This table summarises the electron affinity, band gap and ionisation energy of 10 sheets that contain sulfur. Each value comes from a PBE calculation run in PySCF. Before these calculations, all structures had been relaxed with PBE+D3(BJ).

| crystal | form | electron affinity (eV) | band gap (eV) | ionisation energy (eV) |
|---|---|---|---|---|
| WS2 | 3 layers | 3.830 | 1.171 | 5.0 |
| Mo2Se3S | 2 layers | 4.138 | 1.163 | 5.3 |
| Au2WS4 | 3 layers | 4.146 | 0.822 | 5.0 |
| WMoS4 | 2 layers | 4.160 | 1.201 | 5.4 |
| MoS2 | 4 layers | 4.247 | 0.937 | 5.2 |
| PtS2 | 2 layers | 4.527 | 0.821 | 5.3 |
| In2SeS | 2 layers | 4.622 | 1.216 | 5.8 |
| Hf3SeS5 | single layer | 5.173 | 1.195 | 6.4 |
| HfS2 | 4 layers | 5.316 | 1.173 | 6.5 |
| SnS2 | single layer | 5.503 | 1.560 | 7.1 |

The band gap and the ionisation energy broadly move together: crystals with a larger band gap mostly show a higher ionisation energy. WS2 and PtS2 go against this tendency. WS2 has the larger band gap (1.171 eV against 0.821 eV), yet its ionisation energy is lower (5.0 eV against 5.3 eV). Of the crystals listed, SnS2 has the largest band gap (1.560 eV) and PtS2 the smallest (0.821 eV). For Mo2Se3S, the band gap is 1.163 eV and the ionisation energy 5.3 eV. For HfS2, the figures are 1.173 eV and 6.5 eV, so a similar band gap comes with a clearly different ionisation energy.